Results for films that contain nitrogen: band gap and electron affinity

The table below collects the band gap and electron affinity of 11 films that contain nitrogen, all of which were calculated with AM05 in SIESTA. The crystal structures used in these calculations had previously been relaxed with PBEsol.

| crystal | crystal structure | film | band gap (eV) | electron affinity (eV) |
|---|---|---|---|---|
| HfNF(110) | half-Heusler | 12.7 Å | 3.339 | 1.46 |
| MgSiN2(100) | Pna2_1 | 13.2 Å | 2.344 | 2.23 |
| AlGaB2N4(11-20) | P3m1 | 5.7 Å | 2.174 | 2.87 |
| Ga3AlN4(11-20) | P3m1 | 6.3 Å | 2.164 | 3.61 |
| TaNO(001) | P2_1/c | 10.2 Å | 1.761 | 4.91 |
| MgGeN2(100) | Pna2_1 | 5.5 Å | 1.615 | 3.10 |
| ScInN2(11-20) | P3m1 | 7.1 Å | 1.505 | 2.88 |
| Si3N4(0001) | P6_3/m | 4.4 Å | 1.210 | 4.55 |
| In2AsN(11-20) | P3m1 | 5.8 Å | 0.444 | 4.35 |
| AlWN2(11-20) | P3m1 | 5.9 Å | 0.339 | 3.38 |
| Al2GaP2N(100) | Imm2 | 5.4 Å | 0.172 | 4.74 |

Looking across the table, the electron affinity is mostly smaller where the band gap is larger, even if this does not hold for every pair of crystals. The comparison between TaNO(001) and AlWN2(11-20) does not fit this picture. The band gap of TaNO(001) is 1.761 eV, larger than the 0.339 eV of AlWN2(11-20), but the electron affinity of TaNO(001) is larger, at 4.91 eV compared with 3.38 eV.